Here you find calculated density of states near the Fermi level and maximum atomic spin moment for 6 films that contain manganese. The method is r2SCAN+rVV10, and the program is VASP. The structures used here come from an earlier relaxation with PBE, which is another method.

\begin{tabular}{lrrrr}
\hline
crystal & crystal structure & film & DOS within 0.2 eV of the Fermi level (states/eV per atom) & max. spin moment of an atom (μB) \\
\hline
MnPtSb(110) & – & 11 Å, Mn at the surface & 0.417 & 4.225 \\
Mn3Pt5Re2Sb5(110) & – & 11 Å, Re at the surface & 0.486 & 4.221 \\
MnNi2Si(110) & – & 8 Å, Mn at the surface & 0.586 & 4.089 \\
MnFeNi4Si2(110) & – & 8 Å, Fe at the surface & 0.637 & 3.669 \\
MnCrB8(100) & C2/m & 5.4 Å & 0.225 & 2.762 \\
MnRuP2(010) & Pmc2\_1 & 6.1 Å & 0.583 & 2.470 \\
\hline
\end{tabular}

Of all crystals in the table, MnPtSb(110) has the largest maximum atomic spin moment (4.225 μB). MnRuP2(010) has the smallest maximum atomic spin moment (2.470 μB). The maximum atomic spin moment does not tell you much about the density of states near the Fermi level here. We see no clear trend.